The 8 point defects in crystals that contain magnesium in the table are listed with their maximum shift of a host atom, defect formation energy, gap between filled and empty levels and outward shift of the neighbours. These were obtained from calculations with PBE in VASP.

```json
[
  {"crystal": "MgMnF4", "crystal structure": "Cmmm", "defect": "Mg-on-Mn antisite, cell of 24 atoms", "max. shift of a host atom (Å)": 0.11, "defect formation energy (eV)": -3.5, "gap between filled and empty levels (eV)": 2.563, "mean outward shift of neighbours (Å)": -0.086},
  {"crystal": "MgF2", "crystal structure": "P4_2/mnm", "defect": "F vacancy, +1.5% biaxial strain in the (001) plane, cell of 23 atoms", "max. shift of a host atom (Å)": 0.04, "defect formation energy (eV)": 1.5, "gap between filled and empty levels (eV)": 0.475, "mean outward shift of neighbours (Å)": 0.019},
  {"crystal": "MgPb2Se2S", "crystal structure": "P-3m1", "defect": "Pb-on-Mg antisite, cell of 24 atoms", "max. shift of a host atom (Å)": 0.16, "defect formation energy (eV)": 1.5, "gap between filled and empty levels (eV)": 0.337, "mean outward shift of neighbours (Å)": 0.165},
  {"crystal": "Mg5Te3Se2", "crystal structure": "C2/m", "defect": "Mg vacancy (site 3 of 3), cell of 39 atoms", "max. shift of a host atom (Å)": 0.12, "defect formation energy (eV)": 3.0, "gap between filled and empty levels (eV)": 0.000, "mean outward shift of neighbours (Å)": 0.070},
  {"crystal": "Mg2AlGa3O8", "crystal structure": "Cm", "defect": "O vacancy (site 6 of 6), cell of 27 atoms", "max. shift of a host atom (Å)": 0.34, "defect formation energy (eV)": 4.5, "gap between filled and empty levels (eV)": 1.706, "mean outward shift of neighbours (Å)": -0.039},
  {"crystal": "Mg4SiSnO8", "crystal structure": "P2/m", "defect": "Mg vacancy (5-fold site), cell of 27 atoms", "max. shift of a host atom (Å)": 0.48, "defect formation energy (eV)": 7.3, "gap between filled and empty levels (eV)": 0.026, "mean outward shift of neighbours (Å)": 0.160},
  {"crystal": "MgZnO2", "crystal structure": "Cm", "defect": "Mg vacancy, −2% biaxial strain in the (10-10) plane, cell of 31 atoms", "max. shift of a host atom (Å)": 0.26, "defect formation energy (eV)": 8.2, "gap between filled and empty levels (eV)": 0.000, "mean outward shift of neighbours (Å)": 0.216},
  {"crystal": "MgCdSn2O6", "crystal structure": "R3", "defect": "Mg vacancy, cell of 39 atoms", "max. shift of a host atom (Å)": 0.16, "defect formation energy (eV)": 8.9, "gap between filled and empty levels (eV)": 0.000, "mean outward shift of neighbours (Å)": 0.133}
]
```

Crystals with a larger gap between filled and empty levels mostly have a lower defect formation energy. An exception: the O vacancy in Mg2AlGa3O8, with a larger gap between filled and empty levels than the Pb-on-Mg antisite in MgPb2Se2S (1.706 eV against 0.337 eV), has a defect formation energy of 4.5 eV, which is higher than the 1.5 eV of the Pb-on-Mg antisite in MgPb2Se2S. Likewise, the Mg vacancy in Mg4SiSnO8 has a larger gap between filled and empty levels than the Mg vacancy in Mg5Te3Se2 (0.026 eV vs. 0.000 eV) and nevertheless a higher defect formation energy (7.3 eV vs. 3.0 eV).